Each row is one of 7 crystals of four elements, with its volume per atom and minimum direct gap as calculated with PBE+D3(BJ) in CP2K 2026.2.

\begin{tabular}{lrr}
\hline
crystal & volume per atom (Å³) & minimum direct gap (eV) \\
\hline
AlInAsP (P3m1) & 24.3 & 1.18 \\
Al3InAs2P2 (Pm) & 22.8 & 1.15 \\
AgBiTeSe (R3m) & 32.7 & 0.84 \\
Na2In2SeO3 (Imm2) & 16.5 & 0.50 \\
CsSnIBr2 (Amm2) & 42.6 & 0.30 \\
SrCa3Zn2As4 (Amm2) & 28.2 & 0.22 \\
LaAgSO (P3m1) & 22.0 & 0.19 \\
\hline
\end{tabular}

Nothing in the table has a minimum direct gap above that of AlInAsP, 1.18 eV, or below that of LaAgSO, 0.19 eV. Knowing the volume per atom of one of these crystals wouldn't let us guess its minimum direct gap with any confidence. On average, the 3 crystals that contain indium come to a minimum direct gap of 0.94 eV, while the remaining crystals average 0.39 eV.